Listed below are 8 crystals that contain iron with their density and elastic constant C13, all calculated in SevenNet 0.13.0 with SevenNet-l3i5.

```
crystal     structure  density (g/cm³)  C13 (GPa)
Fe7NiN2        P4/mmm             7.75    -1483.2
Fe2CoNi        I4/mmm             8.73      182.8
FeCo2Ni         P-6m2             9.04      325.1
Y4MgScFe2        R-3m             4.74       26.9
FeCoNi3Pt3      P-4m2            14.33      230.6
CdFePtPb         P4mm            12.96      106.5
Fe5Co4Pt       P4/mmm            10.57      193.8
Sr3Fe2NiO6     P4/mmm             5.13       41.8
```

Of the crystals listed, FeCoNi3Pt3 has the highest density, at 14.33 g/cm³, and Y4MgScFe2 the lowest, at 4.74 g/cm³. In most cases, a crystal with a higher density also has a higher elastic constant C13. Compared with FeCo2Ni, CdFePtPb has the higher density (12.96 g/cm³ against 9.04 g/cm³) and still the lower elastic constant C13 (106.5 GPa against 325.1 GPa). For the 3 crystals that contain platinum, the mean density comes to 12.62 g/cm³. For the others it comes to 7.08 g/cm³.